We report here the mean nearest-neighbour distance and band gap of 14 sheets that contain indium. Each value comes from an r2SCAN calculation run in GPAW.

| crystal | mean nearest-neighbour distance (Å) | band gap (eV) |
|---|---|---|
| V3GaIn2Ge3C3 | 2.282 | 0.0 |
| InCl3 | 2.535 | 4.6 |
| InAuSe2 | 2.576 | 0.0 |
| InGeBiS4 | 2.613 | 0.7 |
| In2TeS | 2.632 | 1.8 |
| InBr3 | 2.697 | 3.6 |
| In4Te3S | 2.721 | 1.6 |
| InGeBiSe4 | 2.740 | 0.5 |
| InAuTe2 | 2.742 | 0.0 |
| InSbTeSe2 | 2.818 | 0.8 |
| In2Te3 | 2.926 | 0.0 |
| InSbTe2Se | 2.928 | 0.8 |
| InI3 | 2.938 | 2.2 |
| In2IBr | 3.044 | 1.0 |

The band gap does not follow the mean nearest-neighbour distance in any evident way for this set of crystals. The mean nearest-neighbour distance is almost equal for InBr3 (2.697 Å) and In4Te3S (2.721 Å), whereas the band gap is 3.6 eV for the former and 1.6 eV for the latter.